Using GPAW at the PBEsol level, I obtained the minimum direct gap and effective electron mass of 11 crystals of space group I-4, as listed below. The geometries come from a prior relaxation with PBE. The column of mean atomic mass needs no calculation, since the formula determines it.

```
crystal     minimum direct gap (eV)  mean atomic mass (u)  electron mass (mₑ)
SiCO4                         7.106                    17                 0.6
AlGa4P5                       1.859                    46                 0.3
Cu2HgSiS4                     0.530                    61                 0.1
MgZnCd2Te4                    1.005                   103                 0.1
ZrHfSiGeO8                    4.125                    42                 1.5
ZnAg2SiSe4                    0.658                    78                 0.1
SnSiO4                        3.361                    35                 0.6
SiGeO4                        4.650                    27                 0.6
LiCdAsO4                      2.964                    37                 0.5
Hf2SiGeO8                     4.447                    49                 1.2
InAgMo2O8                     0.805                    45                 1.0
```

The minimum direct gap is largest for SiCO4, with 7.106 eV, and smallest for Cu2HgSiS4, with 0.530 eV. Crystals with a higher mean atomic mass mostly have a smaller minimum direct gap. I note an exception in Hf2SiGeO8 and LiCdAsO4: Hf2SiGeO8 has the higher mean atomic mass (49 u, against 37 u for LiCdAsO4), while its minimum direct gap of 4.447 eV is larger than the 2.964 eV of LiCdAsO4. Split into two groups, the table gives a mean minimum direct gap of 3.923 eV for the 7 crystals that contain oxygen and 1.013 eV for all others.